We report here the lattice parameter a and minimum direct gap of 9 crystals with the antifluorite structure, each calculated with LAK in VASP.

| crystal | a (Å) | minimum direct gap (eV) |
|---|---|---|
| Be2C | 4.320 | 4.7 |
| Li2O | 4.541 | 6.8 |
| Na2O | 5.495 | 2.7 |
| Mg2Si | 6.314 | 2.8 |
| Mg2Ge | 6.388 | 2.0 |
| Rb2O | 6.795 | 2.3 |
| Rb2S | 7.769 | 2.6 |
| Rb2Se | 8.061 | 2.4 |
| Rb2Te | 8.579 | 2.3 |

A larger minimum direct gap mostly goes together with a smaller lattice parameter a. For Rb2Se and Mg2Ge, the trend does not hold: the minimum direct gap is 2.4 eV for Rb2Se and 2.0 eV for Mg2Ge, whereas the lattice parameter a is 8.061 Å and 6.388 Å, respectively, so the lattice parameter a of Rb2Se is larger. The minimum direct gap shows no steady trend down the group: Rb2O 2.3 eV, Rb2S 2.6 eV, Rb2Se 2.4 eV, Rb2Te 2.3 eV. Separating the 4 crystals that contain rubidium from the rest gives mean minimum direct gaps of 2.4 eV and 3.8 eV, respectively. Among the crystals listed, the largest minimum direct gap is found for Li2O, at 6.8 eV, while Mg2Ge has the smallest, at 2.0 eV.